### Calculated distance to the site's neighbours and change in volume per atom for point defects in crystals that contain sulfur

Here are 13 point defects in crystals that contain sulfur. The distance to the site's neighbours and change in volume per atom in each row come from PBE calculations run in VASP.

```
crystal,crystal structure,defect,mean distance to neighbours (Å),change in volume (%)
CdS,wurtzite,12.5% Br,2.89,5.5
HfSn3S8,R-3m,12.5% Cl,2.82,3.5
SnPb3S4,P4/mmm,6.25% I,3.23,2.8
EuS,rock salt,6.25% Sb,3.04,2.7
ScAlGaInS6,R3,"Sn-doped, cell of 40 atoms",2.63,1.8
Ti2CuS4,spinel,12.5% Cl,2.58,1.5
MgGeSeS,Pmm2,"Sb-doped, cell of 32 atoms",2.81,1.2
ReTeS,F-43m,25% As,2.50,0.4
MgZnSeS,Pmm2,12.5% As,2.54,0.2
AlInS3,R3c,"Cd-doped, cell of 30 atoms",2.69,0.0
TiSnS4,Imma,"Zr-doped, cell of 36 atoms",2.57,-0.3
Rh2S3,R-3c,"Mn-doped, cell of 30 atoms",2.33,-0.4
ZnHgSeS,R3m,"25% Au, +3% biaxial strain in the (0001) plane",2.57,-1.1
```

The change in volume per atom ranges from -1.1 % for ZnHgSeS with 25% Au up to 5.5 % for CdS with 12.5% Br. Crystals with a larger change in volume per atom mostly have a larger distance to the site's neighbours too. Compare ReTeS with 25% As and Zr-doped TiSnS4. The change in volume per atom of ReTeS with 25% As is larger, 0.4 % against -0.3 %, but its distance to the site's neighbours is smaller: 2.50 Å against 2.57 Å. Mean change in volume per atom: 0.1 % for the 3 crystals that contain selenium, 1.8 % for all others.